For this table I ran VASP 6.6.1 with PBEsol on 6 crystals that contain strontium and took their density of states near the Fermi level and basal-plane product of resistivity and mean free path from the output.

| crystal | structure | DOS within 0.2 eV of the Fermi level (states/eV per atom) | basal-plane product of resistivity and mean free path (×10⁻¹⁶ Ω m²) |
|---|---|---|---|
| SrAl2Ge2 | P-3m1 | 0.1 | 66.9 |
| SrIn4 | I4/mmm | 0.3 | 22.1 |
| SrRu2As2 | I4/mmm | 0.3 | 24.5 |
| SrFe2P2 | I4/mmm | 0.5 | 17.6 |
| SrCd4 | I4/mmm | 0.5 | 10.3 |
| SrPtAs | P6_3/mmc | 0.7 | 10.5 |

Where the density of states near the Fermi level is higher, the basal-plane product of resistivity and mean free path is mostly smaller. I'd point out SrPtAs and SrCd4 as a counterexample. SrPtAs has a density of states near the Fermi level of 0.7 states/eV per atom and SrCd4 one of 0.5 states/eV per atom, while their basal-plane products of resistivity and mean free path are 10.5 ×10⁻¹⁶ Ω m² and 10.3 ×10⁻¹⁶ Ω m², so the basal-plane product of resistivity and mean free path of SrPtAs is larger. Of all the crystals here, SrPtAs has the highest density of states near the Fermi level, 0.7 states/eV per atom, and SrAl2Ge2 the lowest density of states near the Fermi level, 0.1 states/eV per atom.